The table gives band gap, ionisation energy and electron affinity of 9 films that contain tellurium. These are calculated values, obtained with HSE06@PBE in GPAW 26.7.0. Geometry relaxation was done with a different method, PBE, before these calculations.

```
crystal           crystal structure    film  band gap (eV)  ionisation energy (eV)  electron affinity (eV)
BeTe(11-20)                wurtzite   4.0 Å          3.716                    6.38                   2.660
CdTe(11-20)                wurtzite   4.7 Å          2.875                    6.04                   3.165
ZnBe3TeSe2S(010)                 Cm   7.6 Å          2.746                    6.56                   3.816
BaTe(110)                 rock salt  17.5 Å          2.022                    4.42                   2.399
NaBiTe2(11-20)                 R-3m   9.0 Å          1.753                    5.26                   3.508
Ge2TeS(010)                      Cm   4.0 Å          1.675                    5.39                   3.711
GeSn2Te2Se(010)              P2_1/m   4.3 Å          1.262                    4.96                   3.693
Pb4TeS3(100)                   C2/m  21.3 Å          1.146                    5.42                   4.274
Pb2TeS(110)                  P4/mmm   9.5 Å          0.610                    4.61                   4.002
```

Sorting by band gap roughly reverses the order by electron affinity. A larger band gap mostly means a smaller electron affinity. Compare CdTe(11-20) and BaTe(110). Band gap: 2.875 eV and 2.022 eV. Electron affinity: 3.165 eV and 2.399 eV. So CdTe(11-20) has the larger band gap but the larger electron affinity. ZnBe3TeSe2S(010) and NaBiTe2(11-20) are another exception. ZnBe3TeSe2S(010) has the larger band gap (2.746 eV against 1.753 eV), but its electron affinity is larger (3.816 eV against 3.508 eV). BeTe(11-20) has the largest band gap in the table, at 3.716 eV. Pb2TeS(110) has the smallest, at 0.610 eV.